The 15 point defects in crystals that contain scandium in the table below were calculated with HSE06 in the unnamed plane-wave code, and for each we give the maximum atomic spin moment and gap between filled and empty levels. Before the calculations reported here, each structure was relaxed with r2SCAN.

| crystal | crystal structure | defect | max. spin moment of an atom (μB) | gap between filled and empty levels (eV) |
|---|---|---|---|---|
| Y2ScAlO6 | R3 | Y vacancy (site 2 of 2), cell of 39 atoms | 0.67 | 1.1 |
| ScHfTaO6 | P4_2nm | Sc vacancy, cell of 35 atoms | 0.52 | 0.0 |
| ScGa5N6 | R3 | N interstitial, cell of 25 atoms | 0.32 | 1.7 |
| Sc3AlGaN5 | Cm | Sc vacancy (site 3 of 3), cell of 29 atoms | 0.64 | 0.0 |
| Sc3AlIn2N6 | P31m | N interstitial, cell of 37 atoms | 0.23 | 1.6 |
| Sc3Al2GaN6 | R3 | Sc vacancy, cell of 23 atoms | 0.62 | 0.5 |
| YScAlInO6 | R3 | Zn-doped, cell of 40 atoms | 0.13 | 0.0 |
| ScInN2 | R-3m | Sc vacancy, cell of 27 atoms | 0.34 | 0.0 |
| Y2Sc4O9 | R3 | Sc vacancy (5-fold site), cell of 59 atoms | 0.56 | 1.8 |
| ScZn3GaO6 | R3m | Zn vacancy (site 3 of 3), cell of 32 atoms | 0.67 | 0.4 |
| Sc2GaInO6 | R3 | Sc vacancy (site 1 of 2), cell of 39 atoms | 0.73 | 1.5 |
| Sc2AlGaO6 | R3 | Al vacancy, cell of 39 atoms | 0.53 | 1.6 |
| ScGaO3 | Cm | Hg-doped, cell of 30 atoms | 0.23 | 1.0 |
| ScTaO4 | P2/c | Ta-on-Sc antisite, cell of 24 atoms | 0.61 | 0.6 |
| MgSc2GeO6 | P2_1/c | N-doped, cell of 40 atoms | 0.61 | 3.0 |

The Sc vacancy in ScHfTaO6 (0.52 μB) and the Al vacancy in Sc2AlGaO6 (0.53 μB) match closely in maximum atomic spin moment. Their gap between filled and empty levels, however, is 0.0 eV and 1.6 eV, respectively. The maximum atomic spin moment and the gap between filled and empty levels vary largely independently of each other across the table.